### Record of mean nearest-neighbour distance and elastic constant C11 for crystals that contain lithium

This entry records the mean nearest-neighbour distance and elastic constant C11 of 16 crystals that contain lithium. The values came from SevenNet-0 calculations run in SevenNet. Unlike the other columns, the mean atomic mass followed directly from the formula.

```
crystal       structure  mean atomic mass (u)  mean nearest-neighbour distance (Å)  C11 (GPa)
Li2TaNbS6            R3                  48.0                                2.355       59.8
LiAgO            I4/mmm                  43.6                                2.019       83.0
Li6GaIn5           P3m1                  57.1                                2.904       43.0
LiMn6In3Sb3       P-6m2                  80.5                                2.712       88.8
Li2NbPO6             R3                  23.4                                1.831      127.1
Li3Sb             Fm-3m                  35.6                                2.834       46.1
Li2SnF6           P-31m                  27.4                                2.022       94.7
Li2Cu4BiAsO8       P4mm                  42.5                                1.963       77.2
Li6Tl5Cd           P3m1                  98.0                                2.975       35.8
LiInIr4O8         F-43m                  72.8                                2.088      107.2
Na2LiAlF6         Fm-3m                  19.4                                2.019       88.8
Cs2LiFeF6         P-3m1                  44.3                                2.226       36.0
Li2TaNbSe6           R3                  76.2                                2.518       57.1
LiGa2Ir         Heusler                  84.7                                2.643      121.5
LiTaO3              R3c                  47.2                                1.958      197.2
Li2InCd         Heusler                  60.3                                2.896       31.6
```

A larger mean nearest-neighbour distance tended to go with a lower elastic constant C11 in this table. Against this tendency, the elastic constant C11 of LiGa2Ir (121.5 GPa) was higher than that of Li2Cu4BiAsO8 (77.2 GPa), even though LiGa2Ir had the larger mean nearest-neighbour distance (2.643 Å against 1.963 Å). For LiMn6In3Sb3 and Cs2LiFeF6 the tendency did not hold either. The mean nearest-neighbour distance was 2.712 Å for LiMn6In3Sb3 and 2.226 Å for Cs2LiFeF6, so the mean nearest-neighbour distance of LiMn6In3Sb3 was larger. The elastic constant C11 was 88.8 GPa for LiMn6In3Sb3 and 36.0 GPa for Cs2LiFeF6, so the elastic constant C11 of LiMn6In3Sb3 was higher. The highest elastic constant C11 in the table was found for LiTaO3, at 197.2 GPa. The lowest elastic constant C11 was that of Li2InCd, at 31.6 GPa.